## Computed maximum atomic spin moment and maximum gap near the Fermi level for point defects in crystals that contain silicon

The data set covers 7 point defects in crystals that contain silicon. For each of them it gives the maximum atomic spin moment and maximum gap near the Fermi level, calculated with PBE+D3(BJ) using CP2K 2026.2. These calculations start from structures that had already been relaxed with PBEsol.

| crystal | crystal structure | defect | max. spin moment of an atom (μB) | max. gap near the Fermi level (eV) |
|---|---|---|---|---|
| SiO2 | Fddd | Si vacancy, cell of 35 atoms | 0.95 | 3.761 |
| Mg2SiO4 | P-3m1 | 6.25% N | 0.85 | 2.737 |
| BaSi6N8 | Imm2 | 12.5% C | 0.78 | 1.876 |
| SiGeO4 | Pc | H interstitial, cell of 25 atoms | 0.74 | 2.355 |
| MgZnSiO4 | Imma | Cu-doped, cell of 28 atoms | 0.73 | 1.036 |
| Cs2SiAs2 | Ibam | 25% Sn | 0.66 | 0.383 |
| Si3N4 | P31c | Se-doped, cell of 28 atoms | 0.57 | 2.038 |

The largest maximum gap near the Fermi level in the table belongs to the Si vacancy in SiO2, at 3.761 eV, and the smallest to Cs2SiAs2 with 25% Sn, at 0.383 eV. Sorting by maximum atomic spin moment brings out a trend: the maximum gap near the Fermi level is mostly larger where the maximum atomic spin moment is larger, even if not in every case. Against this tendency, Cu-doped MgZnSiO4 has a larger maximum atomic spin moment than Se-doped Si3N4 (0.73 μB against 0.57 μB) but a smaller maximum gap near the Fermi level (1.036 eV against 2.038 eV). A mean maximum gap near the Fermi level of 2.472 eV is found for the 4 crystals that contain oxygen, and one of 1.432 eV for all others.